The table below lists the net spin moment per atom, formation energy and Drude plasma energy of 10 crystals of space group P4/mmm, all calculated with PBEsol in VASP.

| crystal | net moment per atom (μB) | formation energy (eV/atom) | Drude plasma energy (eV) |
|---|---|---|---|
| In2CoCu | 0.16 | 0.093 | 5.48 |
| FeNi3 | 1.08 | −0.026 | 6.28 |
| MnCo3 | 2.03 | 0.093 | 4.42 |
| Co2NiRh | 1.17 | 0.073 | 6.20 |
| Al2CoPt | 0.18 | −0.781 | 5.89 |
| FeW | 0.94 | 0.097 | 4.48 |
| Al2CoAg | 0.12 | −0.358 | 5.88 |
| MnFe3 | 1.80 | 0.042 | 5.21 |
| FeCo3 | 1.79 | 0.035 | 6.54 |
| Co2AgIr | 1.13 | 0.391 | 6.34 |

In terms of Drude plasma energy, MnCo3 sits at the low end with 4.42 eV and FeCo3 at the high end with 6.54 eV. In this table the formation energy and the Drude plasma energy do not seem to be related in any clear way.